Boron-doped crystals that contain carbon, with distance to the site's neighbours and change in volume per atom

Listed: distance to the site's neighbours and change in volume per atom of 14 boron-doped crystals that contain carbon, computed with PBE in Quantum ESPRESSO 7.5.

```
crystal,crystal structure,defect,mean distance to neighbours (Å),change in volume (%)
GeSn4C3,P-43m,"B-doped, cell of 32 atoms",2.2186,-3.39
Ge3C,P3m1,"B-doped, cell of 36 atoms",2.1674,-0.09
NbC,I4/mmm,"B-doped, +1.6% biaxial strain in the (001) plane, cell of 32 atoms",2.2824,0.15
Si3C,C2/m,"B-doped, cell of 32 atoms",1.6890,0.42
HfMoC,P3m1,"B-doped, cell of 27 atoms",2.2529,0.49
Nb2AlC,R-3m,"B-doped, cell of 28 atoms",2.2145,0.50
TaNbC2,P-6m2,"B-doped, cell of 32 atoms",2.3390,0.63
HfC,rock salt,"B-doped, cell of 32 atoms",2.3645,0.64
TiNbC2,R-3m,"B-doped, cell of 28 atoms",2.2431,0.66
Zr2SnC,P6_3/mmc,"B-doped, cell of 32 atoms",2.3548,0.80
Hf2TiC3,P-3m1,"B-doped, cell of 24 atoms",2.3088,0.85
Si2GeC,P6_3mc,"B-doped, cell of 32 atoms",2.0565,1.09
MoSiC2,R3m,"B-doped, cell of 28 atoms",1.9751,1.16
SiC,zinc blende,"B-doped, cell of 32 atoms",1.9487,1.41
```

Of all entries, B-doped HfC has the largest distance to the site's neighbours (2.3645 Å) and B-doped Si3C the smallest (1.6890 Å). No clear relation between the distance to the site's neighbours and the change in volume per atom is seen in this table. Similar distance to the site's neighbours does not imply similar change in volume per atom, as shown by B-doped GeSn4C3 (2.2186 Å, -3.39 %) and B-doped TiNbC2 (2.2431 Å, 0.66 %).